Below are the Drude plasma energy and maximum zone-centre phonon frequency without LO shift of 6 crystals of space group P6/mmm. They come from PBE calculations in VASP.

| crystal | Drude plasma energy (eV) | max. phonon at Γ, no LO shift (cm⁻¹) |
|---|---|---|
| AlB2 | 9.052 | 979 |
| TaB2 | 9.025 | 792 |
| ScB2 | 5.547 | 741 |
| MgB2 | 7.052 | 689 |
| YB2 | 5.195 | 597 |
| Ti | 2.966 | 218 |

The highest maximum zone-centre phonon frequency without LO shift in the table belongs to AlB2 (979 cm⁻¹). The lowest maximum zone-centre phonon frequency without LO shift belongs to Ti (218 cm⁻¹). A trend links the two properties. When the Drude plasma energy is higher, the maximum zone-centre phonon frequency without LO shift is usually higher as well. An exception is MgB2. Its Drude plasma energy of 7.052 eV is higher than the 5.547 eV of ScB2. Its maximum zone-centre phonon frequency without LO shift of 689 cm⁻¹ is lower than the 741 cm⁻¹ of ScB2.